## Calculated maximum shift of a host atom, outward shift of the neighbours and density of states near the Fermi level for point defects in crystals that contain arsenic

The table below lists the maximum shift of a host atom, outward shift of the neighbours and density of states near the Fermi level of 17 point defects in crystals that contain arsenic, all calculated with PBE in VASP.

<table>
<tr><th>crystal</th><th>crystal structure</th><th>defect</th><th>max. shift of a host atom (Å)</th><th>mean outward shift of neighbours (Å)</th><th>DOS within 0.4 eV of the Fermi level (states/eV per atom)</th></tr>
<tr><td>LaPd2As2</td><td>I4/mmm</td><td>Pd vacancy, cell of 24 atoms</td><td>0.15</td><td>−0.135</td><td>0.38</td></tr>
<tr><td>Na2Re2AsP</td><td>P4mm</td><td>Na vacancy (next to 1 As, 4 Na, 4 P and 4 Re), +3% biaxial strain in the (001) plane, cell of 23 atoms</td><td>0.10</td><td>−0.040</td><td>0.64</td></tr>
<tr><td>GaIn2SbAs2</td><td>P3m1</td><td>In vacancy (next to 4 As), cell of 23 atoms</td><td>0.32</td><td>−0.296</td><td>0.36</td></tr>
<tr><td>LaSb2As3</td><td>P-6m2</td><td>Sb vacancy, cell of 23 atoms</td><td>0.22</td><td>0.099</td><td>0.42</td></tr>
<tr><td>Ti2GaAs3</td><td>P-6m2</td><td>As vacancy (6-fold site), cell of 23 atoms</td><td>0.10</td><td>0.078</td><td>0.58</td></tr>
<tr><td>Co2Cu2SbAs</td><td>P4mm</td><td>Cu vacancy (next to 4 As, 4 Co and 1 Sb), cell of 23 atoms</td><td>0.04</td><td>−0.019</td><td>0.68</td></tr>
<tr><td>Ga3InSb2As2</td><td>Pm</td><td>As vacancy (next to 3 Ga and 1 In), cell of 31 atoms</td><td>1.36</td><td>−0.187</td><td>0.19</td></tr>
<tr><td>Fe2As</td><td>P4/nmm</td><td>Fe vacancy (9-fold site), cell of 23 atoms</td><td>0.10</td><td>−0.028</td><td>0.93</td></tr>
<tr><td>PdAs2</td><td>Pa-3</td><td>Pd vacancy, cell of 23 atoms</td><td>0.15</td><td>−0.125</td><td>0.44</td></tr>
<tr><td>CoAuAs2</td><td>P-3m1</td><td>Au-on-Co antisite, cell of 36 atoms</td><td>0.20</td><td>0.165</td><td>0.63</td></tr>
<tr><td>Nb2AsP</td><td>Cm</td><td>As-on-P antisite (site 1 of 3), cell of 36 atoms</td><td>0.05</td><td>0.048</td><td>0.29</td></tr>
<tr><td>Ga4Sb3As</td><td>P3m1</td><td>Ga vacancy (site 3 of 4), cell of 31 atoms</td><td>0.36</td><td>−0.300</td><td>0.25</td></tr>
<tr><td>ZrAs</td><td>rock salt</td><td>Zr vacancy, cell of 31 atoms</td><td>0.10</td><td>−0.099</td><td>0.47</td></tr>
<tr><td>Ga4SbAs2P</td><td>P3m1</td><td>P vacancy, cell of 31 atoms</td><td>0.59</td><td>−0.204</td><td>0.11</td></tr>
<tr><td>SrPtAs</td><td>P6_3/mmc</td><td>Sr vacancy, cell of 23 atoms</td><td>0.04</td><td>0.001</td><td>0.66</td></tr>
<tr><td>AlGa4Sb3As2</td><td>R3m</td><td>Al-on-Sb antisite (site 3 of 3), cell of 30 atoms</td><td>0.15</td><td>−0.129</td><td>0.19</td></tr>
<tr><td>SbAs4</td><td>C2/m</td><td>As-on-Sb antisite, cell of 30 atoms</td><td>0.14</td><td>−0.070</td><td>0.15</td></tr>
</table>

As a rule of thumb for this set, the higher the density of states near the Fermi level, the smaller the maximum shift of a host atom, with some exceptions. One exception is the Au-on-Co antisite in CoAuAs2. Its density of states near the Fermi level is higher than that of the As-on-P antisite in Nb2AsP (0.63 states/eV per atom against 0.29 states/eV per atom), yet its maximum shift of a host atom is larger (0.20 Å against 0.05 Å). The In vacancy in GaIn2SbAs2 and the As-on-Sb antisite in SbAs4 also go against the tendency: the In vacancy in GaIn2SbAs2 has the higher density of states near the Fermi level of the two (0.36 states/eV per atom against 0.15 states/eV per atom), yet its maximum shift of a host atom is larger (0.32 Å against 0.14 Å). If you sort by density of states near the Fermi level, the Fe vacancy in Fe2As comes out on top with 0.93 states/eV per atom, while the P vacancy in Ga4SbAs2P sits at the bottom with 0.11 states/eV per atom. Grouping the rows helps here: the crystals that contain antimony, 8 in all, have a mean density of states near the Fermi level of 0.29 states/eV per atom, and the others have a mean of 0.56 states/eV per atom.